Scope: 11 crystals of space group I4/mmm that contain oxygen. Quantities: elastic constants C11. Method: r2SCAN+rVV10, run in the unnamed plane-wave code. The mean atomic mass is given for reference. It comes from the formula, not from the calculations.

| crystal | C11 (GPa) | mean atomic mass (u) |
|---|---|---|
| CsAgO | 43.0 | 85.59 |
| Ba4TaNbAl2O12 | 363.7 | 53.46 |
| BaO2 | 142.8 | 56.44 |
| Sr4TaNbAl2O12 | 369.1 | 43.51 |
| TaNbAl2Pb4O12 | 358.5 | 67.43 |
| Ca4As2O | 143.0 | 46.59 |
| Ca4P2O | 154.4 | 34.04 |
| CsAuO | 50.8 | 115.29 |
| Ca4Bi2O | 106.1 | 84.90 |
| Ca4Sb2O | 115.8 | 59.98 |
| SrO2 | 182.8 | 39.87 |

The elastic constant C11 is highest for Sr4TaNbAl2O12, at 369.1 GPa, and lowest for CsAgO, at 43.0 GPa. As a rule, the mean atomic mass is lower for the crystals whose elastic constant C11 is higher. Ba4TaNbAl2O12 departs from the tendency relative to Ca4P2O: a higher elastic constant C11 (363.7 GPa against 154.4 GPa) with a higher mean atomic mass (53.46 u against 34.04 u).